### Table of crystals of space group P6_3/mmc with elastic constant C11 and shear modulus

We calculate elastic constant C11 and shear modulus for 15 crystals of space group P6_3/mmc with PET-OMat-S, running UPET, and list the results below.

| crystal | C11 (GPa) | shear modulus (GPa) |
|---|---|---|
| SrLi4 | 23 | 6.3 |
| VHI | 60 | 9.3 |
| Na3Bi | 34 | 9.6 |
| La2Ge | 71 | 18.1 |
| InCo2 | 181 | 23.1 |
| Zr2NbC | 191 | 25.3 |
| AlInS3 | 115 | 32.3 |
| GdCrGe3 | 178 | 44.6 |
| Zr2VC | 204 | 45.1 |
| Zr2TaC | 248 | 54.3 |
| RuWN2 | 506 | 79.6 |
| Ni2Mo | 382 | 104.6 |
| Zr4AlN3 | 314 | 108.2 |
| V2AlN | 287 | 108.2 |
| YNbN2 | 408 | 152.4 |

The table shows the shear modulus mostly following the elastic constant C11: higher elastic constant C11, higher shear modulus. Compare RuWN2 with Zr4AlN3: the elastic constant C11 of RuWN2 is higher (506 GPa against 314 GPa), and still its shear modulus is lower, at 79.6 GPa against 108.2 GPa. Among these crystals, YNbN2 shows the highest shear modulus (152.4 GPa), while SrLi4 shows the lowest (6.3 GPa).